Results for films with (100) faces: surface energy and mean nearest-neighbour distance

Scope: 10 films with (100) faces. Quantities: surface energy and mean nearest-neighbour distance. All were calculated with MACE-MPA-0 in MACE.

| crystal | crystal structure | film | surface energy (J/m²) | mean nearest-neighbour distance (Å) |
|---|---|---|---|---|
| VPt3(100) | I4/mmm | 5.8 Å | 2.13 | 2.68 |
| HfW(100) | Cmmm | 11.7 Å | 2.10 | 2.79 |
| Ni3Pd2(100) | C2/m | 7.3 Å | 1.97 | 2.51 |
| Ni2Si(100) | Pnma | 7.5 Å | 1.89 | 2.33 |
| NiPdGe2(100) | Pmn2_1 | 5.2 Å | 1.15 | 2.41 |
| BaIrGe(100) | P4/nmm | 4.2 Å | 0.67 | 2.66 |
| NiSi2P3(100) | Imm2 | 3.5 Å | 0.62 | 2.27 |
| ZnO(100) | P4_2/mnm | 11.0 Å | 0.57 | 1.94 |
| TiSiO4(100) | Cmmm | 12.6 Å | 0.56 | 1.79 |
| Mg3Br4F2(100) | I4/mmm | 3.9 Å | 0.25 | 2.25 |

Sorting by mean nearest-neighbour distance roughly sorts by surface energy too. A larger mean nearest-neighbour distance mostly means a higher surface energy. BaIrGe(100) and Ni2Si(100) go against this. BaIrGe(100) has the larger mean nearest-neighbour distance (2.66 Å against 2.33 Å), yet its surface energy is lower: 0.67 J/m² against 1.89 J/m². The mean nearest-neighbour distance of HfW(100) is the largest in the set (2.79 Å). The mean nearest-neighbour distance of TiSiO4(100) is the smallest (1.79 Å).